Computed band gap, mean nearest-neighbour distance and maximum atomic spin moment for single layers that contain selenium

Below are calculated values for 6 single layers that contain selenium. The table gives the band gap, mean nearest-neighbour distance and maximum atomic spin moment, computed with PBEsol in GPAW.

\begin{tabular}{lrrr}
\hline
crystal & band gap (eV) & mean nearest-neighbour distance (Å) & max. spin moment of an atom (μB) \\
\hline
MnGeP2Se6 & 0.48 & 2.3153 & 4.04 \\
NbCrSeS3 & 0.00 & 2.3746 & 2.14 \\
NbCrSe2S2 & 0.00 & 2.4072 & 2.17 \\
Fe2TeSe & 0.00 & 2.4138 & 1.73 \\
Ta2V2TeSe7 & 0.00 & 2.5269 & 1.20 \\
Zr2TiVSe8 & 0.00 & 2.5522 & 1.03 \\
\hline
\end{tabular}

At the top of the range in mean nearest-neighbour distance is Zr2TiVSe8, with 2.5522 Å. At the bottom is MnGeP2Se6, with 2.3153 Å. In general, a larger mean nearest-neighbour distance goes with a smaller maximum atomic spin moment. NbCrSe2S2 and NbCrSeS3 break the tendency. With 2.4072 Å, NbCrSe2S2 has a larger mean nearest-neighbour distance than NbCrSeS3, which has 2.3746 Å. Yet the maximum atomic spin moment of NbCrSe2S2, 2.17 μB, is larger than that of NbCrSeS3, 2.14 μB.